# Films that contain calcium: computed electron affinity and minimum direct gap

The table summarizes the electron affinity and minimum direct gap computed for 18 films that contain calcium, using the PBE method as implemented in CP2K 2026.2. Structural relaxation was performed separately, using PBEsol, before the properties were computed.

```
crystal	crystal structure	film	electron affinity (eV)	minimum direct gap (eV)
CaHfO2F2(11-20)	R3m	5.5 Å	2.55	4.590
CaH2(010)	Pnma	3.5 Å	1.78	3.517
CaLi2GeO4(100)	I-42m	5.1 Å	3.42	3.447
Ca2SnO4(010)	Pbam	4.8 Å	2.24	2.716
CaV2O6(110)	C2/m	3.4 Å	4.47	2.688
CaMgTe2(11-20)	P3m1	4.7 Å	2.67	2.494
CaAlInO4(11-20)	R3m	6.8 Å	3.00	2.132
SrCa3O4(11-20)	R-3m	8.6 Å	1.27	2.026
CaC2(010)	C2/c	6.1 Å	3.12	1.804
SrCaPBr(110)	P4/mmm	6.1 Å	2.35	1.248
Ca4SbAsO(100)	I4mm	4.6 Å	1.55	1.161
CaAl2Si2(11-20)	–	8 Å, Ca at the surface	3.62	0.881
SrCaAl4Si4(11-20)	–	8 Å, Sr at the surface	3.24	0.656
CaGe2(11-20)	P6_3mc	8.0 Å	3.73	0.562
SrCaSi(010)	Pnma	9.8 Å	2.40	0.383
Sr2Ca2SiGe(100)	Pmn2_1	9.8 Å	2.57	0.284
SrCaSn(010)	Pnma	10.3 Å	2.72	0.265
CaMgSi(001)	Pnma	8.2 Å	2.47	0.242
```

Among the crystals listed, CaV2O6(110) exhibits the largest electron affinity, at 4.47 eV, while SrCa3O4(11-20) exhibits the smallest, at 1.27 eV. No clear relation between minimum direct gap and electron affinity is apparent in this set.